### Data for point defects in crystals that contain sulfur: calculated gap between filled and empty levels and maximum atomic spin moment

The following data cover 15 point defects in crystals that contain sulfur. For each, the table gives the gap between filled and empty levels and maximum atomic spin moment, calculated with LDA in SIESTA. The crystal structures were relaxed beforehand with PBEsol, a different method from the one used for the values here.

| crystal | crystal structure | defect | gap between filled and empty levels (eV) | max. spin moment of an atom (μB) |
|---|---|---|---|---|
| HfZnCu2S4 | I-4 | Zn-on-Hf antisite, cell of 32 atoms | 0.00 | 0.0 |
| InBiS3 | – | Sn-doped, sheet, cell of 35 atoms | 0.10 | 0.2 |
| Al2SeS | – | 7.14% Cd, sheet | 0.13 | 0.2 |
| Cs2HgS2 | Pbam | Ag-doped, cell of 30 atoms | 0.00 | 0.3 |
| CdSO4 | Pmn2_1 | Cd vacancy, cell of 23 atoms | 0.00 | 0.3 |
| MgCdSeS | Pmm2 | P-doped, cell of 32 atoms | 0.00 | 0.4 |
| Zn4CdSe4S | R3m | Sb-doped, cell of 30 atoms | 0.10 | 0.5 |
| MgZn3S4 | Pm | As-doped, cell of 32 atoms | 0.04 | 0.5 |
| PbSO3 | P2_1/m | Ga-doped, cell of 30 atoms | 0.44 | 0.5 |
| MgSO4 | Pnma | 3.12% N | 0.66 | 0.6 |
| In2CS | R3m | In vacancy (4-fold site), cell of 27 atoms | 0.00 | 0.7 |
| TiSeS | – | 14.3% Fe, sheet | 0.28 | 1.4 |
| CaSO4 | Cmcm | S vacancy, cell of 35 atoms | 1.36 | 1.4 |
| BaFe2S4 | P6_322 | Zn-doped, cell of 28 atoms | 0.00 | 2.7 |
| MnS | R-3m | Fe-doped, cell of 28 atoms | 0.00 | 4.1 |

No clear connection between the gap between filled and empty levels and the maximum atomic spin moment can be seen in these data. Among these crystals the maximum atomic spin moment is largest for Fe-doped MnS and smallest for the Zn-on-Hf antisite in HfZnCu2S4, with values of 4.1 μB and 0.0 μB.